Each row gives the Debye temperature, formation energy, mean nearest-neighbour distance and elastic constant C33 of one of 10 crystals that contain mercury, as calculated with PBE in GPAW 26.7.0.

| crystal | structure | elastic Debye temperature (K) | formation energy (eV/atom) | mean nearest-neighbour distance (Å) | C33 (GPa) |
|---|---|---|---|---|---|
| ZnHgS2 | P6_3mc | 225 | -0.4659 | 2.42 | 111.3 |
| ZnCdHgS3 | P3m1 | 220 | -0.5245 | 2.46 | 101.7 |
| ZnBeHgTe3 | P3m1 | 196 | -0.2758 | 2.60 | 91.0 |
| Zn2HgTe2S | P3m1 | 187 | -0.3849 | 2.56 | 89.1 |
| HgCdSe2 | P-4m2 | 160 | -0.4356 | 2.69 | 54.5 |
| Cd2HgTe2S | P3m1 | 159 | -0.3944 | 2.71 | 68.2 |
| HgCdTe2 | P-4m2 | 144 | -0.3292 | 2.86 | 45.4 |
| HgCdTe2 | P3m1 | 143 | -0.3235 | 2.87 | 60.8 |
| HgTe | wurtzite | 132 | -0.1927 | 2.88 | 62.3 |
| HgTe | P3_121 | 99 | -0.1326 | 2.75 | 32.9 |

The tendency is clear but not strict: a higher elastic constant C33 usually means a higher Debye temperature. An exception: HgTe (wurtzite), with elastic constant C33 62.3 GPa, has a Debye temperature of 132 K, while HgCdSe2, with elastic constant C33 54.5 GPa, has 160 K. So HgTe (wurtzite) has the higher elastic constant C33, but its Debye temperature is lower.

The 4 crystals that contain zinc have a mean elastic constant C33 of 98.3 GPa, the others one of 54.0 GPa. Elastic constant C33 ranges from 32.9 GPa for HgTe (P3_121) to 111.3 GPa for ZnHgS2.